We ran LDA calculations in VASP for 18 crystals that contain tin. The table shows the resulting density of states near the Fermi level and mean nearest-neighbour distance. The column with mean atomic mass is not a result of the calculations. It follows directly from the formula.

```
crystal     structure  DOS within 0.2 eV of the Fermi level (states/eV per atom)  mean nearest-neighbour distance (Å)  mean atomic mass (u)
GeSn9             R3m                                                        0.1                                2.747                 114.1
Ti2GeSnC2        P3m1                                                        0.5                                2.103                  51.8
Hg2SnTeSe2     I4/mmm                                                        0.3                                2.806                 134.2
CoSn        CsCl type                                                        1.1                                2.663                  88.8
Si2GeSnC2        P3m1                                                        0.1                                1.981                  45.3
SnC              R-3m                                                        0.1                                1.862                  65.4
Ru2SnPbO6      P4/mmm                                                        1.0                                2.096                  62.4
NiAuPdSn         P3m1                                                        0.5                                2.485                 120.2
Ba6ZrSnO2      P4/mmm                                                        1.1                                2.891                 106.6
Fe2SnPbO6      P4/mmm                                                        0.5                                2.013                  53.4
AgAu5Sn2           Pm                                                        0.3                                2.859                 166.3
CoNiSn2        P4/mmm                                                        0.6                                2.671                  88.8
GeSn         wurtzite                                                        0.0                                2.618                  95.7
CoAg5Sn2         Pmm2                                                        0.5                                2.728                 104.5
AlSn        NiAs type                                                        0.4                                2.812                  72.8
ZrVSnC           P3m1                                                        1.1                                2.156                  68.2
CoNiSn4          R-3m                                                        0.4                                2.623                  98.7
Nb2SnC       P6_3/mmc                                                        0.4                                2.367                  79.1
```

As a rule, a larger mean nearest-neighbour distance comes with a higher mean atomic mass. There may be exceptions. Compare AlSn (mean nearest-neighbour distance 2.812 Å, mean atomic mass 72.8 u) with NiAuPdSn (mean nearest-neighbour distance 2.485 Å, mean atomic mass 120.2 u). AlSn has the larger mean nearest-neighbour distance, yet the lower mean atomic mass. For Hg2SnTeSe2 and AlSn, the mean nearest-neighbour distance is close: 2.806 Å versus 2.812 Å. The mean atomic mass is not close: 134.2 u versus 72.8 u. Ba6ZrSnO2 has the largest mean nearest-neighbour distance in the table, with 2.891 Å. SnC has the smallest mean nearest-neighbour distance, with 1.862 Å. Whether all of these crystals can be made is not clear from these calculations. Some of them exist only on paper.